# Crystals that contain arsenic and their effective electron mass and effective hole mass

We calculated effective electron mass and effective hole mass for 7 crystals that contain arsenic with LDA, using Elk, and put the results in the table below. All structures had already been relaxed with PBEsol before these calculations. The mean atomic mass is fixed by the formula alone and isn't an output of the calculations.

<table>
<tr><th>crystal</th><th>structure</th><th>mean atomic mass (u)</th><th>electron mass (mₑ)</th><th>hole mass (mₑ)</th></tr>
<tr><td>Al3Sb2As</td><td>I-4m2</td><td>66.6</td><td>0.11</td><td>0.170</td></tr>
<tr><td>Al2SbAs</td><td>P-4m2</td><td>62.7</td><td>0.12</td><td>0.177</td></tr>
<tr><td>Ba4As2O</td><td>I4/mmm</td><td>102.2</td><td>0.21</td><td>0.266</td></tr>
<tr><td>BAs</td><td>zinc blende</td><td>42.9</td><td>0.29</td><td>0.234</td></tr>
<tr><td>AlAs</td><td>zinc blende</td><td>51.0</td><td>0.31</td><td>0.223</td></tr>
<tr><td>Al2AsP</td><td>R3m</td><td>40.0</td><td>0.32</td><td>0.272</td></tr>
<tr><td>ScAlAs2</td><td>P-4m2</td><td>55.4</td><td>0.46</td><td>0.835</td></tr>
</table>

There's a general trend here: the larger the effective hole mass, the larger the effective electron mass, more or less. One exception is Ba4As2O against AlAs: Ba4As2O has the larger effective hole mass (0.266 mₑ versus 0.223 mₑ), but its effective electron mass is smaller, 0.21 mₑ versus 0.31 mₑ. The largest effective hole mass in the table belongs to ScAlAs2, at 0.835 mₑ, and the smallest to Al3Sb2As, at 0.170 mₑ.